Calculations with PBEsol in Quantum ESPRESSO give the defect formation energy and maximum shift of a host atom for each of the 13 point defects in crystals that contain gold in the table.

| crystal | crystal structure | defect | defect formation energy (eV) | max. shift of a host atom (Å) |
|---|---|---|---|---|
| Au3Pd | I4/mmm | O interstitial, cell of 33 atoms | 2.18 | 0.243 |
| Ti3Au | Pm-3n | H interstitial, cell of 33 atoms | −0.74 | 0.061 |
| Au2PbP2 | Cmcm | P vacancy, cell of 29 atoms | 2.25 | 1.606 |
| RbAu | CsCl type | Rb interstitial, cell of 33 atoms | 0.02 | 2.735 |
| Li2AuGe | F-43m | Au vacancy, cell of 31 atoms | 1.86 | 0.232 |
| AgAu2 | P-3m1 | Au vacancy, cell of 26 atoms | 0.81 | 0.055 |
| AgAuO | Cmme | Ag vacancy, cell of 23 atoms | 0.35 | 0.393 |
| InAuO2 | R-3m | Au-on-In antisite, cell of 28 atoms | 5.06 | 0.069 |
| RbLaAu4O8 | I-4 | Au interstitial, cell of 29 atoms | 4.28 | 0.835 |
| YAuO2 | P6_3/mmc | O vacancy, cell of 31 atoms | 3.77 | 0.688 |
| Ag3Au | P-6m2 | Au-on-Ag antisite (next to 12 Ag), cell of 36 atoms | −0.11 | 0.004 |
| Au2O | Pn-3m | O vacancy, cell of 23 atoms | 0.36 | 0.362 |
| ScAuSi | P-6m2 | Au-on-Sc antisite (site 2 of 2), cell of 24 atoms | 2.95 | 0.092 |

With 2.735 Å, the maximum shift of a host atom of the Rb interstitial in RbAu is the largest in the table. The maximum shift of a host atom of the Au-on-Ag antisite in Ag3Au, 0.004 Å, is the smallest. No clear connection between the defect formation energy and the maximum shift of a host atom can be read from this table.